Films with (110) faces: calculated surface energy and work function

Using the unnamed code with PBEsol, we computed the surface energy and work function of 16 films with (110) faces, and the table reports the results.

```
crystal	crystal structure	film	surface energy (J/m²)	work function (eV)
Li(110)	fcc	9.2 Å	0.56	3.089
PdAsSe(110)	P2_13	8.6 Å	0.88	5.080
V5S4(110)	I4/m	12.5 Å	1.08	3.645
ThGe2(110)	I4_1/amd	4.3 Å	1.10	3.727
Mo5As4(110)	I4/m	20.3 Å	1.18	4.214
IrGeP(110)	Pmn2_1	10.1 Å	1.46	4.899
Zr3AlIn2(110)	P4/mmm	6.5 Å	1.52	3.867
ZrHfN2(110)	P4/mmm	6.8 Å	1.64	2.312
AlNiCu2(110)	F-43m	10.1 Å	1.84	4.909
Cu(110)	fcc	11.3 Å	1.92	4.495
TiAlCu2(110)	Heusler	4.2 Å	1.96	4.420
V2In(110)	I4/mmm	8.9 Å	2.02	4.577
MnGaCo2(110)	Heusler	4.0 Å	2.43	4.676
TiNiGe(110)	half-Heusler	5.9 Å	2.44	4.306
NbVN2(110)	Cmc2_1	3.9 Å	3.02	3.021
TaNbN2(110)	Cmc2_1	12.3 Å	3.23	3.043
```

Among these crystals, TaNbN2(110) has the highest surface energy, 3.23 J/m², and Li(110) the lowest, 0.56 J/m². Sorting the crystals by surface energy does not bring any clear order into their work functions.